# Table of maximum shift of a host atom and outward shift of the neighbours for titanium vacancies

Calculations with MACE-MPA-0 in MACE 0.3.16 give the maximum shift of a host atom and outward shift of the neighbours of the 15 titanium vacancies listed below.

| crystal | crystal structure | defect | max. shift of a host atom (Å) | mean outward shift of neighbours (Å) |
|---|---|---|---|---|
| Ti | fcc | Ti vacancy, cell of 26 atoms | 0.0 | 0.01 |
| TiFe2Sn | Heusler | Ti vacancy, cell of 31 atoms | 0.0 | 0.02 |
| Ti3Mn8Al | P3m1 | Ti vacancy (next to 1 Al, 12 Mn and 3 Ti), cell of 35 atoms | 0.1 | 0.00 |
| TiAlNi2 | Heusler | Ti vacancy, cell of 31 atoms | 0.1 | 0.02 |
| Ti5C2N3 | R-3m | Ti vacancy (site 2 of 3), cell of 39 atoms | 0.1 | 0.08 |
| Ti3TaAl8 | Imm2 | Ti vacancy (site 2 of 3), cell of 23 atoms | 0.1 | -0.03 |
| TiGe2 | Fddd | Ti vacancy, cell of 35 atoms | 0.1 | -0.03 |
| ScTiH4 | R-3m | Ti vacancy, cell of 23 atoms | 0.1 | 0.10 |
| ZrTiN2 | P4/mmm | Ti vacancy, cell of 31 atoms | 0.1 | 0.11 |
| Ti3TaSi4 | Pmmm | Ti vacancy (site 3 of 3), cell of 31 atoms | 0.2 | -0.11 |
| TiAlO3 | R3c | Ti vacancy, cell of 39 atoms | 0.2 | 0.12 |
| TiNbSiGe | Cm | Ti vacancy, cell of 31 atoms | 0.2 | -0.05 |
| TiSiC2 | P3m1 | Ti vacancy (site 1 of 3), cell of 35 atoms | 0.4 | 0.34 |
| TiFeO3 | R3c | Ti vacancy, cell of 39 atoms | 0.4 | 0.27 |
| Ti3Co3SiGe2 | P-6 | Ti vacancy, cell of 26 atoms | 0.5 | -0.03 |

Sorting by maximum shift of a host atom leaves the outward shift of the neighbours without a recognisable pattern.